A computational survey of density and mean nearest-neighbour distance in crystals of space group Cm

The density and mean nearest-neighbour distance of 17 crystals of space group Cm were determined by PBEsol calculations in VASP 6.6.1 and are presented below. The mean atomic mass is not a computed quantity but follows directly from the chemical formula.

```json
[
  {"crystal": "Ca3NbVO8", "density (g/cm³)": 3.645, "mean atomic mass (u)": 30.2, "mean nearest-neighbour distance (Å)": 1.889},
  {"crystal": "YAl3N4", "density (g/cm³)": 3.853, "mean atomic mass (u)": 28.2, "mean nearest-neighbour distance (Å)": 1.931},
  {"crystal": "Si5Ge2C3", "density (g/cm³)": 3.884, "mean atomic mass (u)": 32.2, "mean nearest-neighbour distance (Å)": 1.998},
  {"crystal": "Si5SnC4", "density (g/cm³)": 3.933, "mean atomic mass (u)": 30.7, "mean nearest-neighbour distance (Å)": 1.887},
  {"crystal": "Si4Ge3C", "density (g/cm³)": 3.950, "mean atomic mass (u)": 42.8, "mean nearest-neighbour distance (Å)": 2.155},
  {"crystal": "MgZn3Se2S2", "density (g/cm³)": 4.251, "mean atomic mass (u)": 55.3, "mean nearest-neighbour distance (Å)": 2.379},
  {"crystal": "Zn5CdSe2S4", "density (g/cm³)": 4.763, "mean atomic mass (u)": 60.5, "mean nearest-neighbour distance (Å)": 2.357},
  {"crystal": "Ti4Al3Mo", "density (g/cm³)": 4.848, "mean atomic mass (u)": 46.0, "mean nearest-neighbour distance (Å)": 2.700},
  {"crystal": "Mg2ZnCd3Te2Se4", "density (g/cm³)": 4.983, "mean atomic mass (u)": 85.2, "mean nearest-neighbour distance (Å)": 2.579},
  {"crystal": "Mg2Ge2Te3Se2S", "density (g/cm³)": 5.031, "mean atomic mass (u)": 76.7, "mean nearest-neighbour distance (Å)": 2.622},
  {"crystal": "CdFeSeS", "density (g/cm³)": 5.103, "mean atomic mass (u)": 69.8, "mean nearest-neighbour distance (Å)": 2.351},
  {"crystal": "ZnBe2CdTe2Se2", "density (g/cm³)": 5.401, "mean atomic mass (u)": 76.1, "mean nearest-neighbour distance (Å)": 2.371},
  {"crystal": "Ga4B2Sb3N3", "density (g/cm³)": 5.987, "mean atomic mass (u)": 59.0, "mean nearest-neighbour distance (Å)": 2.008},
  {"crystal": "Ta3NbSe10", "density (g/cm³)": 6.151, "mean atomic mass (u)": 101.8, "mean nearest-neighbour distance (Å)": 2.457},
  {"crystal": "Sn5Te2Se2S", "density (g/cm³)": 6.265, "mean atomic mass (u)": 103.9, "mean nearest-neighbour distance (Å)": 2.987},
  {"crystal": "SiSnPb", "density (g/cm³)": 6.317, "mean atomic mass (u)": 118.0, "mean nearest-neighbour distance (Å)": 2.548},
  {"crystal": "Lu2SiGeO7", "density (g/cm³)": 6.505, "mean atomic mass (u)": 51.1, "mean nearest-neighbour distance (Å)": 1.775}
]
```

The mean atomic mass generally follows the mean nearest-neighbour distance, being higher in crystals whose mean nearest-neighbour distance is larger. This tendency is not without exceptions. Although Ti4Al3Mo has the larger mean nearest-neighbour distance (2.700 Å against 2.371 Å for ZnBe2CdTe2Se2), its mean atomic mass of 46.0 u is lower than that of ZnBe2CdTe2Se2, 76.1 u. Of all entries, Sn5Te2Se2S shows the largest mean nearest-neighbour distance, 2.987 Å, whereas the mean nearest-neighbour distance of Lu2SiGeO7, 1.775 Å, is the smallest.